### Net spin moment per atom and formation energy in a set of crystals of three elements

The table below gives the net spin moment per atom and formation energy of 13 crystals of three elements, calculated with rVV10 in VASP 6.6.1. Mean atomic masses are included for reference. They are fixed by the composition and do not come from the calculations.

\begin{tabular}{lrrrr}
\hline
crystal & structure & net moment per atom (μB) & formation energy (eV/atom) & mean atomic mass (u) \\
\hline
Mn2SbBr & P3m1 & 0.0 & 0.019 & 77.89 \\
ZrMoSe4 & P2/m & 0.1 & -0.770 & 83.84 \\
VSnS4 & C2/m & 0.1 & -0.640 & 49.65 \\
Mn2Pb2Te5 & P-3m1 & 0.9 & -0.158 & 129.14 \\
MoSn2Se6 & C2/m & 0.1 & -0.277 & 89.69 \\
CoPd5I2 & I4/mmm & 0.5 & -0.113 & 105.60 \\
Ag2ReCl6 & R-3 & 0.3 & -0.718 & 68.29 \\
VSnS4 & P2/m & 0.0 & -0.641 & 49.65 \\
VSnSe4 & P2/m & 0.0 & -0.410 & 80.92 \\
FeClO & Pmmn & 1.3 & -1.093 & 35.76 \\
VCrS4 & P-6m2 & 0.1 & -0.856 & 38.53 \\
V2Sn2Te5 & P-3m1 & 0.5 & -0.145 & 108.59 \\
ZnCoTe2 & P-4m2 & 0.0 & -0.006 & 94.88 \\
\hline
\end{tabular}

There is a general tendency for the mean atomic mass to be higher where the formation energy is higher, although the pattern is not strict. An exception is Mn2SbBr compared with Mn2Pb2Te5: although the formation energy of Mn2SbBr is higher (0.019 eV/atom against -0.158 eV/atom), its mean atomic mass is lower (77.89 u against 129.14 u). VSnS4 (C2/m) and ZrMoSe4 also run against the tendency, in that the higher formation energy belongs to VSnS4 (C2/m) (-0.640 eV/atom, against -0.770 eV/atom for ZrMoSe4), while the mean atomic mass of VSnS4 (C2/m), 49.65 u, is lower than the 83.84 u found for ZrMoSe4. Of the crystals listed, Mn2SbBr has the highest formation energy, at 0.019 eV/atom, and FeClO the lowest formation energy, at -1.093 eV/atom. If the table is divided according to whether the crystals contain tellurium, the 3 that do have a mean formation energy of -0.103 eV/atom and the rest -0.550 eV/atom.